We compute the band gap and maximum zone-centre phonon frequency without LO shift of 6 crystals that contain carbon with rSCAN, using VASP, and collect the results in the table below.

| crystal | band gap (eV) | max. phonon at Γ, no LO shift (cm⁻¹) |
|---|---|---|
| Ca3TeC (Pm-3m) | 0.000 | 345 |
| Ca3SeC (Pm-3m) | 0.000 | 379 |
| Ca3CS (Pm-3m) | 0.000 | 402 |
| ZrC (zinc blende) | 0.728 | 528 |
| TiC (zinc blende) | 0.683 | 569 |
| BaC2 (I4/mmm) | 1.905 | 1903 |

Averaged over the 3 crystals that contain calcium, the band gap is 0.000 eV. The other crystals give a mean of 1.105 eV. The maximum zone-centre phonon frequency without LO shift and the band gap follow a common trend: where the maximum zone-centre phonon frequency without LO shift is higher, the band gap is usually larger too. The trend does not hold for TiC and ZrC. Although the maximum zone-centre phonon frequency without LO shift of TiC is higher (569 cm⁻¹ against 528 cm⁻¹), its band gap is smaller (0.683 eV against 0.728 eV).